Calculated maximum shift of a host atom and defect formation energy for nitrogen interstitials

This table gathers calculated maximum shift of a host atom and defect formation energy for 9 nitrogen interstitials. The calculations were done in Quantum ESPRESSO with PBEsol.

```
crystal  crystal structure                                                                      defect  max. shift of a host atom (Å)  defect formation energy (eV)
Ti3Al             P6_3/mmc                                            N interstitial, cell of 25 atoms                          0.051                         -4.03
Rh                     fcc                                            N interstitial, cell of 28 atoms                          0.098                          1.57
LaAl3Au               I4mm                                            N interstitial, cell of 26 atoms                          0.275                         -0.88
InTlN2                P3m1                                            N interstitial, cell of 33 atoms                          0.537                          3.02
Zr2SeC                R-3m                                            N interstitial, cell of 29 atoms                          0.610                          0.54
HfVN2                P-6m2  N interstitial, +2.4% biaxial strain in the (0001) plane, cell of 37 atoms                          0.661                          2.41
HfMoN2               P-6m2                                            N interstitial, cell of 37 atoms                          0.661                          2.41
NbN                WC type                                            N interstitial, cell of 37 atoms                          0.684                          4.26
ZnGeN2                P3m1                                            N interstitial, cell of 37 atoms                          0.783                          3.18
```

The maximum shift of a host atom spans from 0.051 Å for the N interstitial in Ti3Al to 0.783 Å for the N interstitial in ZnGeN2. As a rule of thumb for this table, the maximum shift of a host atom is larger in crystals whose defect formation energy is higher. Not every pair fits. The N interstitial in InTlN2 has a defect formation energy of 3.02 eV and the N interstitial in HfVN2 one of 2.41 eV, so the defect formation energy of the N interstitial in InTlN2 is higher, but the maximum shift of a host atom of the N interstitial in InTlN2 is smaller: 0.537 Å, compared with 0.661 Å for the N interstitial in HfVN2. If we split the table, the 5 crystals that contain nitrogen come to a mean maximum shift of a host atom of 0.665 Å, compared with 0.259 Å for the others. Each defect is neutral, and its energy is computed for atoms exchanged with the pure elements.